Here the calculated Young's modulus, minimum direct gap and elastic constant C44 are shown for 11 crystals that contain tellurium. The values come from PBE calculations carried out in CP2K.

```
crystal     structure  Young's modulus (GPa)  minimum direct gap (eV)  C44 (GPa)
SnPb6Te7          R-3                     62                     0.65         39
MgTe2            Pa-3                     56                     1.18         26
CdPb2Te2Se      P-3m1                     50                     0.70         21
Cd2TeSe         P-4m2                     37                     0.38         19
SnPb3Te4       P4/mmm                     65                     0.29         16
CdPbTeS           R3m                     43                     0.76         15
HgTe           P3_221                     25                     0.58         12
Cd3Te2Se         P3m1                     36                     0.21         12
Cd2TeSe          P3m1                     36                     0.16         11
Rb2TeBr6        Fm-3m                     12                     2.20          6
Cs2TeI6         Fm-3m                     10                     1.53          5
```

In this table, a higher Young's modulus mostly goes along with a higher elastic constant C44. This does not hold for SnPb3Te4 and MgTe2. Although SnPb3Te4 has the higher Young's modulus of the two (65 GPa against 56 GPa), its elastic constant C44 is lower, at 16 GPa against 26 GPa. Looking at the Young's modulus column, SnPb3Te4 comes out on top with 65 GPa and Cs2TeI6 at the bottom with 10 GPa. Taken together, the 4 crystals in the table that contain lead have a mean Young's modulus of 55 GPa. For the other crystals, the mean is 30 GPa.